All values in the table are calculated. They cover the minimum optical phonon frequency and maximum zone-centre phonon frequency without LO shift of 7 crystals of two elements and come from PET-OMat-S runs in UPET.

```
crystal               min. optical phonon at Γ (cm⁻¹)  max. phonon at Γ, no LO shift (cm⁻¹)
Al2Pb (antifluorite)                              129                                   160
Fe3Pd (Cu3Au type)                                132                                   271
ZrC12 (Fm-3m)                                    -945                                  1015
Co6Ru (Cmcm)                                      -72                                   320
ReC2 (P6_3/mmc)                                   -89                                   710
PdTe (NiAs type)                                   68                                   168
ZnCu6 (C2/m)                                       94                                   223
```

On the whole, the maximum zone-centre phonon frequency without LO shift is lower where the minimum optical phonon frequency is higher. The tendency does not hold for Fe3Pd against PdTe: the minimum optical phonon frequency is higher for Fe3Pd (132 cm⁻¹ against 68 cm⁻¹), whereas its maximum zone-centre phonon frequency without LO shift is higher (271 cm⁻¹ against 168 cm⁻¹). The phonon frequencies below give imaginary modes as negative values. Such a mode means the structure cannot be stable in this form.